Elastic constant C12 and Poisson's ratio calculated for crystals of three elements

SIESTA calculations at the WC level were carried out for 17 crystals of three elements, and the resulting elastic constant C12 and Poisson's ratio are tabulated below.

```
crystal,structure,C12 (GPa),Poisson's ratio
HfCdN2,I4_1/amd,174,0.292
NbWSi,P-62m,173,0.286
CuPtSn2,P-3m1,103,0.358
MgGeN2,R-3m,100,0.176
MgSnN2,R-3m,84,0.193
MgPbN2,R-3m,74,0.208
CaPbF4,R-3m,67,0.356
ZnPbS2,R-3m,66,0.329
CaMg2N2,P-3m1,61,0.200
HgPb2Te3,P-3m1,46,0.386
ZnSnSb2,I-42d,38,0.295
MgZn2Se3,I-4m2,31,0.344
Li2NbF6,P-31m,30,0.253
Li2ZrF6,P-31m,29,0.234
Sn3Te2S,P-3m1,27,0.254
Mg3BN3,P4/mmm,26,0.306
LiBeAs,P4/nmm,5,0.243
```

Among the crystals listed, HgPb2Te3 has the highest Poisson's ratio, at 0.386, and MgGeN2 the lowest, at 0.176. For these crystals, the Poisson's ratio cannot be judged from the elastic constant C12, as no clear trend is seen. The series MgGeN2 0.176, MgSnN2 0.193, MgPbN2 0.208 differs only in one element, taken successively further down its group. The Poisson's ratio increases at every step. For the 6 crystals that contain nitrogen, the Poisson's ratio averages 0.229, whereas the remaining crystals average 0.303.